### Calculated density, elastic constant C13 and elastic constant C11 for crystals of space group R3

For 14 crystals of space group R3, the density, elastic constant C13 and elastic constant C11 were calculated with PET-OMat-S using UPET 0.3.1, and the results are given below.

```
crystal    density (g/cm³)  C13 (GPa)  C11 (GPa)
FeRe3Si4            11.357      141.7        376
InCo3O6              6.642      131.4        328
VCr3Si4              5.343      108.4        314
Co3PdSi4             7.022      139.8        311
Mn3SO6               4.630       70.5        264
Ru4Ge3Sn             9.990      109.9        253
TiTaMn2O6            6.124      100.2        240
BaHfMn2O6            6.686       63.7        237
ScMn2BiO6            6.255       78.1        234
InFeBi2O6            8.167       51.9        190
V2CoRuO6             5.652      131.1        160
Al4NiCu3             5.613      109.5        150
Mg2NbAlS6            2.925       23.9        109
V3Al3As8             3.896       40.7         67
```

A higher elastic constant C13 generally went together with a higher elastic constant C11. One exception was V2CoRuO6: its elastic constant C13 was higher than that of Mn3SO6 (131.1 GPa against 70.5 GPa), yet its elastic constant C11 was lower (160 GPa against 264 GPa). Of all entries, the elastic constant C13 of FeRe3Si4 was highest (141.7 GPa), and that of Mg2NbAlS6 was lowest (23.9 GPa). Averaged over the 3 crystals that contain cobalt, the elastic constant C13 was 134.1 GPa. For the remaining crystals the mean was 81.7 GPa. The elastic constant C13 of InCo3O6 (131.4 GPa) was close to that of V2CoRuO6 (131.1 GPa). Their elastic constant C11, however, was clearly different, at 328 GPa and 160 GPa.